For this exercise I calculated the work function and density of states near the Fermi level of 13 films with (010) faces with PBE, running GPAW 26.7.0, and collected the results in the table below.

```
crystal         crystal structure                    film  work function (eV)  DOS within 0.2 eV of the Fermi level (states/eV per atom)
NbV(010)                     Cmmm                  13.9 Å                 4.4                                                        1.5
TiTaW2(010)                     –  9 Å, Ti at the surface                 4.6                                                        1.4
ZrHfN(010)                   Cmmm                   3.8 Å                 3.5                                                        0.9
WMo(010)                     Cmmm                  11.3 Å                 4.6                                                        0.8
WMoSi2Ge2(010)               Amm2                   4.6 Å                 4.4                                                        0.7
TiNbSi2(010)                 Immm                   4.5 Å                 3.6                                                        0.6
PtSi(010)                    Pnma                   3.6 Å                 5.1                                                        0.6
WMoC(010)                  Pna2_1                  12.2 Å                 4.2                                                        0.6
FeNiB2(010)                  Amm2                   7.3 Å                 4.7                                                        0.6
TiVSi4(010)                  Amm2                   7.0 Å                 4.5                                                        0.5
CoNiSiGe(010)              Pmc2_1                   5.9 Å                 4.3                                                        0.5
RhSi(010)                  P2_1/c                   9.2 Å                 4.5                                                        0.3
Si6GeC(010)                    Cm                   9.3 Å                 4.9                                                        0.3
```

If I take only the 7 crystals that contain silicon, the mean density of states near the Fermi level is 0.5 states/eV per atom. Without them it is 1.0 states/eV per atom. The work function and density of states near the Fermi level columns show no clear relation to each other.